## Computed elastic constant C33 and minimum optical phonon frequency for a set of crystals of space group P4mm that contain germanium

Here the elastic constant C33 and minimum optical phonon frequency of 9 crystals of space group P4mm that contain germanium are shown. Each value was calculated in GPAW 26.7.0, with PBEsol as the method.

| crystal | C33 (GPa) | min. optical phonon at Γ (cm⁻¹) |
|---|---|---|
| KNaAl2Ge2 | 28 | 63.8 |
| TiTaGe2 | 362 | 125.7 |
| TiWGe2 | 346 | 126.9 |
| TaWSi2Ge2 | 425 | 127.8 |
| TiWSi2Ge2 | 349 | 132.2 |
| TiMoGe2 | 353 | 134.6 |
| WMoSi2Ge2 | 445 | 137.7 |
| NbWSi3Ge | 439 | 144.6 |
| VWSi3Ge | 438 | 151.1 |

A higher elastic constant C33 mostly goes with a higher minimum optical phonon frequency in this table, but not in every case. Not all crystals follow the trend, as TiTaGe2 and TiWSi2Ge2 show. The elastic constant C33 is higher for TiTaGe2 (362 GPa versus 349 GPa), but the minimum optical phonon frequency of TiTaGe2, 125.7 cm⁻¹, is lower than that of TiWSi2Ge2, 132.2 cm⁻¹.

The table can be split into the 6 crystals that contain tungsten and the rest. The mean minimum optical phonon frequency is 136.7 cm⁻¹ for the first group and 108.0 cm⁻¹ for the second. The highest minimum optical phonon frequency in the table is found for VWSi3Ge (151.1 cm⁻¹), and the lowest minimum optical phonon frequency for KNaAl2Ge2 (63.8 cm⁻¹).